Crystals of space group P4/nmm: Poisson's ratio and elastic constant C11

For 10 crystals of space group P4/nmm I have computed the Poisson's ratio and elastic constant C11 with PBEsol, using the unnamed plane-wave code. The results are collected in the table below.

| crystal | Poisson's ratio | C11 (GPa) |
|---|---|---|
| TaRuN | 0.2743 | 562.34 |
| HfTiC2 | 0.2055 | 494.65 |
| TiWN | 0.3177 | 451.82 |
| MoSiGe | 0.1721 | 372.48 |
| ThCu2Si2 | 0.2873 | 219.95 |
| LaPdSb2 | 0.3056 | 116.97 |
| NaMgP | 0.2517 | 86.95 |
| NaMgAs | 0.2491 | 78.09 |
| NaMgSb | 0.2599 | 64.61 |
| NaMgBi | 0.2705 | 58.69 |

I can see no clear relation between Poisson's ratio and elastic constant C11 in this table. Stepping down the group in NaMgP 0.2517, NaMgAs 0.2491, NaMgSb 0.2599, NaMgBi 0.2705 does not change the Poisson's ratio in a uniform direction.